Calculated densities of states near the Fermi level for crystals of three elements

This table holds calculated densities of states near the Fermi level for 12 crystals of three elements. The calculations used PW91 and were run in FLEUR MaX-R8.1. The geometries come from a prior relaxation carried out with LDA. The mean atomic mass column is derived from the formulas, not from the calculations.

| crystal | mean atomic mass (u) | DOS within 0.2 eV of the Fermi level (states/eV per atom) |
|---|---|---|
| TaAl2Ni (I-4m2) | 73.4 | 0.753 |
| Ga5Sb4As (P4/mmm) | 91.1 | 0.488 |
| Ti2Nb3N5 (P-6m2) | 44.4 | 0.483 |
| ZrTiGe2 (Amm2) | 71.1 | 0.408 |
| MgCuAg (Imma) | 65.2 | 0.385 |
| Cd4Te3Se (R-3m) | 113.9 | 0.353 |
| TiZn6W (P4/mmm) | 78.0 | 0.348 |
| Hf2Nb3N5 (P-6m2) | 70.6 | 0.346 |
| InPt2As (Pmn2_1) | 145.0 | 0.288 |
| ZrTaC2 (R-3m) | 74.0 | 0.282 |
| MgZnCu (Imma) | 51.1 | 0.231 |
| Li2AgPd (Heusler) | 57.0 | 0.223 |

At the top of the density of states near the Fermi level range is TaAl2Ni with 0.753 states/eV per atom, and at the bottom is Li2AgPd with 0.223 states/eV per atom. The mean atomic mass does not follow the density of states near the Fermi level in any clear way here. The density of states near the Fermi level hardly differs between Ga5Sb4As (0.488 states/eV per atom) and Ti2Nb3N5 (0.483 states/eV per atom), while the mean atomic mass does: 91.1 u against 44.4 u.